Table of electronic permittivity, minimum optical phonon frequency and mean nearest-neighbour distance for crystals of space group P-62m

The table lists the electronic permittivity, minimum optical phonon frequency and mean nearest-neighbour distance of 7 crystals of space group P-62m, calculated with PBEsol in VASP 6.6.1.

| crystal | electronic relative permittivity | min. optical phonon at Γ (cm⁻¹) | mean nearest-neighbour distance (Å) |
|---|---|---|---|
| CsO | 3.4 | 41.06 | 2.1873 |
| BaF2 | 2.6 | 43.43 | 2.6367 |
| RbO | 2.8 | 63.80 | 2.1356 |
| KS | 3.2 | 81.54 | 2.6401 |
| KO | 2.6 | 105.79 | 2.0742 |
| LiO | 2.9 | 109.86 | 1.7648 |
| NaO | 2.5 | 148.31 | 1.9404 |

- Of the crystals listed, NaO has the highest minimum optical phonon frequency (148.31 cm⁻¹) and CsO the lowest (41.06 cm⁻¹).
- On the whole, the minimum optical phonon frequency tends to be lower where the mean nearest-neighbour distance is larger.
- Compare KS and CsO: the mean nearest-neighbour distance is larger for KS (2.6401 Å as opposed to 2.1873 Å), yet the minimum optical phonon frequency of KS is higher, at 81.54 cm⁻¹ against 41.06 cm⁻¹.